# Crystals of two elements and their calculated bulk modulus, shear modulus and heat capacity at 300 K

What you see in the table are the bulk modulus, shear modulus and heat capacity at 300 K of 12 crystals of two elements, calculated with LDA using Quantum ESPRESSO 7.5. The mean atomic mass is not a calculated result. It follows directly from the formula.

<table>
<tr><th>crystal</th><th>structure</th><th>mean atomic mass (u)</th><th>bulk modulus (GPa)</th><th>shear modulus (GPa)</th><th>isobaric heat capacity at 300 K (J/(K·mol of atoms))</th></tr>
<tr><td>RuP2</td><td>Pnnm</td><td>54.34</td><td>215.8</td><td>152</td><td>20.6</td></tr>
<tr><td>OsP2</td><td>Pnnm</td><td>84.06</td><td>234.5</td><td>169</td><td>20.7</td></tr>
<tr><td>BaO</td><td>rock salt</td><td>76.66</td><td>86.2</td><td>41</td><td>23.8</td></tr>
<tr><td>LaP</td><td>rock salt</td><td>84.94</td><td>82.0</td><td>48</td><td>23.8</td></tr>
<tr><td>AlNi</td><td>CsCl type</td><td>42.84</td><td>184.3</td><td>82</td><td>22.8</td></tr>
<tr><td>GeC</td><td>zinc blende</td><td>42.32</td><td>195.0</td><td>158</td><td>16.3</td></tr>
<tr><td>BSb</td><td>zinc blende</td><td>66.28</td><td>111.0</td><td>90</td><td>18.6</td></tr>
<tr><td>VH2</td><td>fluorite</td><td>17.65</td><td>200.6</td><td>100</td><td>8.9</td></tr>
<tr><td>TiN</td><td>zinc blende</td><td>30.94</td><td>228.3</td><td>87</td><td>18.4</td></tr>
<tr><td>Li2O</td><td>antifluorite</td><td>9.96</td><td>94.2</td><td>79</td><td>17.2</td></tr>
<tr><td>Na2O</td><td>antifluorite</td><td>20.66</td><td>57.5</td><td>36</td><td>22.6</td></tr>
<tr><td>AlCo</td><td>CsCl type</td><td>42.96</td><td>210.1</td><td>126</td><td>21.8</td></tr>
</table>

The bulk modulus is highest for OsP2 (234.5 GPa) and lowest for Na2O (57.5 GPa). In general, a higher bulk modulus comes with a higher shear modulus in this table, with some exceptions.

Not every pair fits. For TiN the bulk modulus is 228.3 GPa and for GeC it is 195.0 GPa, so TiN is ahead there. Its shear modulus, however, is lower: 87 GPa for TiN, 158 GPa for GeC. Averaged over the 3 crystals that contain oxygen, the bulk modulus is 79.3 GPa. Over the remaining crystals it is 184.6 GPa.